We run PBE calculations in Quantum ESPRESSO on 8 point defects in crystals that contain niobium and collect their outward shift of the neighbours, maximum shift of a host atom and defect formation energy in the table below.

| crystal | crystal structure | defect | mean outward shift of neighbours (Å) | max. shift of a host atom (Å) | defect formation energy (eV) |
|---|---|---|---|---|---|
| Ti3NbAl2C2 | P3m1 | Ti vacancy (site 2 of 3), cell of 31 atoms | 0.08 | 0.08 | 5.6 |
| NaLiNb2O6 | R3 | Na vacancy, cell of 39 atoms | 0.06 | 0.08 | 4.4 |
| NbSiC2 | R3m | Nb vacancy, cell of 27 atoms | 0.09 | 0.11 | 3.2 |
| NbAlRu2 | Heusler | Al-on-Ru antisite, cell of 32 atoms | 0.04 | 0.04 | 1.4 |
| TiNbRu2 | Heusler | Ru-on-Ti antisite, cell of 32 atoms | 0.12 | 0.15 | 1.4 |
| Nb3S4 | P6_3/m | S vacancy (6-fold site), cell of 27 atoms | 0.01 | 0.06 | 1.1 |
| Ti2NbAl5 | Pmm2 | Nb-on-Al antisite (site 2 of 5), −3% biaxial strain in the (100) plane, cell of 32 atoms | 0.00 | 0.07 | 0.9 |
| TiNbO4 | P-42_1m | Ti-on-Nb antisite, cell of 24 atoms | -0.01 | 0.08 | -1.6 |

Maximum shift of a host atom and outward shift of the neighbours tend to move together here: a larger maximum shift of a host atom usually comes with a larger outward shift of the neighbours. One exception shows up with the Ti-on-Nb antisite in TiNbO4 and the Al-on-Ru antisite in NbAlRu2: the Ti-on-Nb antisite in TiNbO4 has the larger maximum shift of a host atom (0.08 Å against 0.04 Å), and still its outward shift of the neighbours is smaller, -0.01 Å against 0.04 Å. If we scan the maximum shift of a host atom column, the Ru-on-Ti antisite in TiNbRu2 comes out on top and the Al-on-Ru antisite in NbAlRu2 ends up at the bottom.